**The maximum shift of a host atom, gap between filled and empty levels and outward shift of the neighbours of point defects in crystals that contain sulfur**

Here we collect 8 point defects in crystals that contain sulfur and list their maximum shift of a host atom, gap between filled and empty levels and outward shift of the neighbours. All values were calculated with PBEsol, using VASP 6.6.1.

| crystal | crystal structure | defect | max. shift of a host atom (Å) | gap between filled and empty levels (eV) | mean outward shift of neighbours (Å) |
|---|---|---|---|---|---|
| Cd2SeS | P-4m2 | Se vacancy, +1.5% biaxial strain in the (001) plane, cell of 31 atoms | 0.6 | 1.44 | −0.355 |
| Zn5Cd3Se4S4 | Cm | Cd vacancy (site 3 of 3), cell of 31 atoms | 0.3 | 0.00 | −0.199 |
| VCu3S4 | I-42m | V vacancy, cell of 31 atoms | 0.2 | 0.00 | −0.138 |
| Zn3Hg2Se3S2 | R3m | Se vacancy (next to 1 Hg and 3 Zn), cell of 29 atoms | 1.6 | 0.24 | −0.120 |
| Pb5Se3S2 | C2/m | Se vacancy (site 2 of 2), cell of 29 atoms | 0.1 | 0.12 | −0.075 |
| NbSeS | – | S-on-Se antisite, sheet, cell of 36 atoms | 0.1 | 0.00 | −0.028 |
| Li2GePbS4 | I-42m | Li vacancy, cell of 31 atoms | 0.2 | 0.00 | −0.021 |
| NaYbS2 | R-3m | Yb vacancy, cell of 27 atoms | 0.1 | 0.00 | 0.088 |

Here outward shift of the neighbours and maximum shift of a host atom tend to go in opposite directions: where the outward shift of the neighbours is larger, the maximum shift of a host atom is mostly smaller. The tendency does not hold everywhere. Take the Se vacancy in Zn3Hg2Se3S2 and the Cd vacancy in Zn5Cd3Se4S4: the Se vacancy in Zn3Hg2Se3S2 has the larger outward shift of the neighbours, −0.120 Å against −0.199 Å, but its maximum shift of a host atom of 1.6 Å is larger than the 0.3 Å of the Cd vacancy in Zn5Cd3Se4S4.